We calculated the mean nearest-neighbour distance and surface energy of 17 films with (001) faces with PET-MAD-S 1.6, using UPET 0.3.1. The results are listed below.

| crystal | crystal structure | film | mean nearest-neighbour distance (Å) | surface energy (J/m²) |
|---|---|---|---|---|
| ZnCu2(001) | Cmcm | 7.4 Å | 2.5183 | 1.6 |
| HfN(001) | rock salt | 20.4 Å | 2.2304 | 1.4 |
| PbSe(001) | rock salt | 15.5 Å | 2.9493 | 0.3 |
| TiO2(001) | Pnma | 9.0 Å | 1.8285 | 0.8 |
| CuAgSn(001) | I4/mmm | 12.6 Å | 2.7013 | 0.5 |
| AlAg8(001) | I4/mmm | 8.1 Å | 2.8036 | 1.1 |
| SrF2(001) | Pnma | 7.4 Å | 2.3970 | 0.6 |
| MgF2(001) | rutile | 4.6 Å | 1.8889 | 1.3 |
| TaNb2CN2(001) | Immm | 9.5 Å | 2.1351 | 1.8 |
| Sc2Pt(001) | Pnma | 4.1 Å | 2.5349 | 1.2 |
| RuSi(001) | P2_13 | 9.5 Å | 2.4025 | 2.3 |
| Zn2As3I(001) | C2/c | 3.9 Å | 2.5397 | 0.4 |
| TiN(001) | rock salt | 6.3 Å | 2.0588 | 1.3 |
| IrTe2(001) | Pa-3 | 9.8 Å | 2.6112 | 0.3 |
| ZrHf2C3(001) | Immm | 19.8 Å | 2.2814 | 3.8 |
| CdSe2O5(001) | C2/c | 10.4 Å | 1.7593 | 0.3 |
| Mo(001) | bcc | 6.3 Å | 2.5983 | 3.4 |

The surface energy does not follow the mean nearest-neighbour distance in any clear way here. The mean nearest-neighbour distance is largest for PbSe(001), at 2.9493 Å, and smallest for CdSe2O5(001), at 1.7593 Å.